Worked example: density of states near the Fermi level and Fermi velocity of crystals with the bcc structure

Here we look at 16 crystals with the bcc structure. Their density of states near the Fermi level and Fermi velocity were calculated with WC, using Elk, and are collected in the table. The structures were not relaxed with the same method: that step was done earlier with PBEsol.

```
crystal	DOS within 0.2 eV of the Fermi level (states/eV per atom)	mean Fermi velocity (×10⁵ m/s)
Sc	2.5	2.3
Ni	1.7	2.7
Ca	1.7	2.8
Mn	2.1	3.3
Ba	1.3	3.9
V	1.7	4.1
Fe	0.9	4.2
Cs	1.3	5.3
Cr	0.7	5.4
Ta	1.3	6.1
Rb	0.9	7.3
Na	0.5	10.7
Mg	0.4	11.3
Pb	0.6	13.4
Ag	0.3	13.8
In	0.5	15.1
```

- If we order the crystals by density of states near the Fermi level, the Fermi velocity mostly falls along the list.
- A case that runs against it is Ta, whose density of states near the Fermi level of 1.3 states/eV per atom exceeds the 0.9 states/eV per atom of Fe, while its Fermi velocity of 6.1 ×10⁵ m/s is higher than the value for Fe, 4.2 ×10⁵ m/s.
- The density of states near the Fermi level ranges from 0.3 states/eV per atom for Ag up to 2.5 states/eV per atom for Sc.